### Calculated minimum direct gaps for crystals of four elements

Using r2SCAN in VASP 6.6.1, we calculated the minimum direct gaps of 9 crystals of four elements, which the table below summarizes. Structural relaxation had been carried out with PBEsol before the present calculations. The mean atomic mass is not a calculated result but follows directly from the chemical formula.

| crystal | structure | mean atomic mass (u) | minimum direct gap (eV) |
|---|---|---|---|
| Ga2In4As5P | P3m1 | 83.69 | 0.2 |
| NbGaPb2O6 | P4/mmm | 67.30 | 1.5 |
| Zn4SiSnO8 | I-4 | 38.31 | 2.4 |
| ZnCdGe2O6 | R3 | 41.90 | 2.8 |
| Mg2HgSe2S | I-4m2 | 73.20 | 1.6 |
| GaInSbP | R3m | 84.32 | 0.4 |
| Ca2TiSnO6 | Pmm2 | 34.27 | 3.7 |
| ZrHfGe2O8 | I-4 | 45.25 | 4.8 |
| CaPbSb4O12 | P-31m | 51.46 | 3.3 |

The minimum direct gap spans from 0.2 eV for Ga2In4As5P to 4.8 eV for ZrHfGe2O8. Crystals with a larger minimum direct gap tend to have a lower mean atomic mass.

ZrHfGe2O8 departs from this trend. Its minimum direct gap is larger than that of Zn4SiSnO8 (4.8 eV against 2.4 eV), yet its mean atomic mass is higher (45.25 u against 38.31 u). Averaged over the 3 crystals that contain gallium, the minimum direct gap is 0.7 eV, against 3.1 eV for the other crystals.